**Calculated maximum atomic spin moment and gap between filled and empty levels of point defects in crystals that contain selenium**

For 8 point defects in crystals that contain selenium, the maximum atomic spin moment and gap between filled and empty levels were calculated with HSE06@PBE, using GPAW. The table collects the results. Before these calculations, all structures were relaxed with a different method, PBE.

| crystal | crystal structure | defect | max. spin moment of an atom (μB) | gap between filled and empty levels (eV) |
|---|---|---|---|---|
| BaLi4Se2I2 | P4/mmm | Bi-doped, cell of 36 atoms | 0.24 | 1.10 |
| WSeS | – | S-on-W antisite, sheet, cell of 36 atoms | 0.12 | 0.54 |
| SiGeSe2S2 | C2 | Br-doped, cell of 36 atoms | 0.15 | 0.90 |
| GaIn3Se2S2 | Pm | Cd-doped, cell of 32 atoms | 0.08 | 0.52 |
| GaInSeS | – | Mg-doped, sheet, cell of 36 atoms | 0.15 | 1.03 |
| Cd2SeS | P3m1 | Sb-doped, cell of 36 atoms | 0.19 | 0.60 |
| AlGa5Se6 | – | Se-on-Ga antisite (site 3 of 3), sheet, cell of 36 atoms | 0.22 | 0.78 |
| Na2ZnSe2 | Ibam | 12.5% N | 0.26 | 1.61 |

In general, the gap between filled and empty levels is larger where the maximum atomic spin moment is larger, though not in every case. The Se-on-Ga antisite in AlGa5Se6 and Mg-doped GaInSeS go against the tendency. With 0.22 μB against 0.15 μB, the maximum atomic spin moment of the Se-on-Ga antisite in AlGa5Se6 is larger, while its gap between filled and empty levels, 0.78 eV, is smaller than that of Mg-doped GaInSeS, 1.03 eV. The largest maximum atomic spin moment belongs to Na2ZnSe2 with 12.5% N (0.26 μB), the smallest maximum atomic spin moment to Cd-doped GaIn3Se2S2 (0.08 μB).